Calculated density, formation energy and mean nearest-neighbour distance for crystals of space group P4/mmm that contain silver

Calculated with PET-OMat-S in UPET 0.3.1, the density, formation energy and mean nearest-neighbour distance of 8 crystals of space group P4/mmm that contain silver are collected in the table below.

| crystal | density (g/cm³) | formation energy (eV/atom) | mean nearest-neighbour distance (Å) |
|---|---|---|---|
| AgBiSe2 | 7.74 | -0.159 | 2.92 |
| AgSbSe2 | 6.68 | -0.110 | 2.87 |
| TiAl2Ag | 5.36 | -0.304 | 2.81 |
| Li3Ag2 | 4.72 | -0.193 | 2.76 |
| AgAsSe2 | 6.60 | 0.005 | 2.76 |
| Mg2CoAg | 5.56 | -0.019 | 2.70 |
| AgRu | 11.01 | 0.659 | 2.67 |
| Mn2NiAg | 8.02 | 0.113 | 2.60 |

Of all entries, AgRu has the highest formation energy, at 0.659 eV/atom, and TiAl2Ag the lowest, at -0.304 eV/atom. The table shows a tendency for a higher formation energy to go along with a higher density. Compared with AgBiSe2, AgAsSe2 has the higher formation energy (0.005 eV/atom against -0.159 eV/atom), yet its density, at 6.60 g/cm³ against 7.74 g/cm³, is lower.